**Crystals of three elements and their longitudinal speed of sound, Poisson's ratio and Young's modulus**

This section reports the longitudinal speed of sound, Poisson's ratio and Young's modulus of 16 crystals of three elements. The values were computed at the MACE-MPA-0 level using MACE 0.3.16.

| crystal | structure | longitudinal speed of sound (km/s) | Poisson's ratio | Young's modulus (GPa) |
|---|---|---|---|---|
| CaLiCu4 | Cmmm | 4.232 | 0.279 | 73 |
| Al3InS6 | Cm | 5.957 | 0.315 | 79 |
| Si3Sn2C | Cm | 4.696 | 0.336 | 69 |
| ZrVS4 | Pc | 5.457 | 0.345 | 78 |
| TiCrC2 | P4/mmm | 9.174 | 0.253 | 391 |
| TaWC2 | P4/mmm | 6.386 | 0.322 | 423 |
| ZrNbSi2 | Pm | 7.035 | 0.258 | 246 |
| SnC3O8 | C2 | 6.173 | 0.227 | 131 |
| ScTiPt2 | Amm2 | 4.122 | 0.383 | 104 |
| HfFeNi | Imma | 4.724 | 0.314 | 183 |
| TiSiO4 | P-42_1m | 10.363 | 0.247 | 378 |
| PdPt3S4 | Fmmm | 4.084 | 0.390 | 74 |
| HfTiN2 | P4/nmm | 6.747 | 0.278 | 351 |
| Lu2ZnS4 | spinel | 4.380 | 0.311 | 78 |
| Ga2Pd5Pt | I4/mmm | 4.246 | 0.347 | 134 |
| TaNb5C6 | P-6 | 6.822 | 0.362 | 218 |

The Young's modulus ranges from 69 GPa for Si3Sn2C to 423 GPa for TaWC2. In general, the longitudinal speed of sound rises with the Young's modulus, though not in every case.

The tendency does not hold for ScTiPt2 and Si3Sn2C: ScTiPt2 has the higher Young's modulus, 104 GPa against 69 GPa, but a lower longitudinal speed of sound, 4.122 km/s against 4.696 km/s. Ga2Pd5Pt and ZrVS4 likewise do not follow the tendency. With 134 GPa, Ga2Pd5Pt has a higher Young's modulus than ZrVS4, which reaches 78 GPa. The longitudinal speed of sound of Ga2Pd5Pt is nonetheless lower, at 4.246 km/s against 5.457 km/s. The 4 crystals that contain titanium have a mean Young's modulus of 306 GPa. For the others, the mean is 149 GPa.